Calculated values of the density of states near the Fermi level, density and mean nearest-neighbour distance are reported for 10 crystals of space group P4/mmm. GPAW was used throughout, with RPBE as the method. The values of the mean atomic mass follow from the formula of each crystal and are not computed quantities.

| crystal | DOS within 0.2 eV of the Fermi level (states/eV per atom) | mean atomic mass (u) | density (g/cm³) | mean nearest-neighbour distance (Å) |
|---|---|---|---|---|
| Al3Co | 0.464 | 35 | 4.0 | 2.5692 |
| ZrVC2 | 0.507 | 42 | 6.1 | 2.2210 |
| Al2Cu | 0.318 | 39 | 3.9 | 2.5385 |
| Al2NiRh | 0.454 | 54 | 6.8 | 2.5615 |
| TaAl4W | 0.808 | 79 | 8.0 | 2.7397 |
| Al2Rh | 0.433 | 52 | 5.0 | 2.5722 |
| HfCrN2 | 0.365 | 65 | 9.8 | 2.2068 |
| FeSn2 | 0.566 | 98 | 7.6 | 2.7834 |
| FeSi2 | 0.389 | 37 | 4.8 | 2.3643 |
| SnSb | 0.577 | 120 | 6.6 | 3.1053 |

A higher density is generally accompanied by a higher mean atomic mass, although the trend is not strict. An exception is found for HfCrN2 and SnSb. The density of HfCrN2 is higher (9.8 g/cm³ against 6.6 g/cm³), yet its mean atomic mass is lower (65 u against 120 u). The lower density of SnSb compared with HfCrN2 arises entirely from the larger volume per atom of SnSb, 30.3 Å³ against 11.0 Å³. The heavier atoms of SnSb are outweighed by this difference in volume, as the density equals the mean atomic mass over the volume per atom. The lowest density is obtained for Al2Cu, with 3.9 g/cm³, and the highest for HfCrN2, with 9.8 g/cm³.